**Calculated ionisation energy, minimum direct gap and electron affinity of films with (100) faces**

We report here the ionisation energy, minimum direct gap and electron affinity of 11 films with (100) faces, as calculated at the HSE03 level in VASP. All calculations were carried out on structures relaxed beforehand with PBEsol.

```
crystal           crystal structure             film  ionisation energy (eV)  minimum direct gap (eV)  electron affinity (eV)
Al2GaSb2As(100)                Imm2            6.4 Å                   5.285                     0.86                   4.814
GaInSe2(100)                 Pmn2_1            7.9 Å                   5.724                     1.46                   4.449
AlGaInBiSb4(100)                I-4           12.8 Å                   5.183                     0.87                   4.320
In3As2N(100)                   Imm2            6.0 Å                   5.381                     1.26                   4.200
Ga3As2P(100)                   Imm2            7.9 Å                   5.392                     1.76                   3.836
GaIn2As3(100)                 I-4m2            8.4 Å                   5.149                     1.38                   3.765
PbTe(100)                 NiAs type            4.5 Å                   5.025                     1.44                   3.692
HfTiO4(100)                   I-4m2            5.8 Å                   7.505                     4.09                   3.668
SiGe3(100)                    P-4m2  9.9 Å, H-capped                   4.736                     1.50                   3.236
Bi2SO2(100)                  I4/mmm            3.8 Å                   5.425                     2.36                   3.096
KC(100)                        Immm            4.7 Å                   4.320                     3.47                   0.881
```

A larger minimum direct gap is, on the whole, accompanied by a smaller electron affinity. The comparison of GaInSe2(100) with In3As2N(100) runs counter to this trend. Although GaInSe2(100) has the larger minimum direct gap of the two (1.46 eV against 1.26 eV), its electron affinity is larger (4.449 eV against 4.200 eV).

Of the crystals considered, Al2GaSb2As(100) has the largest electron affinity, at 4.814 eV, whereas KC(100), at 0.881 eV, has the smallest. Of the crystals in the table, 5 contain gallium. Their mean electron affinity is 4.237 eV, whereas the remaining crystals average 3.129 eV.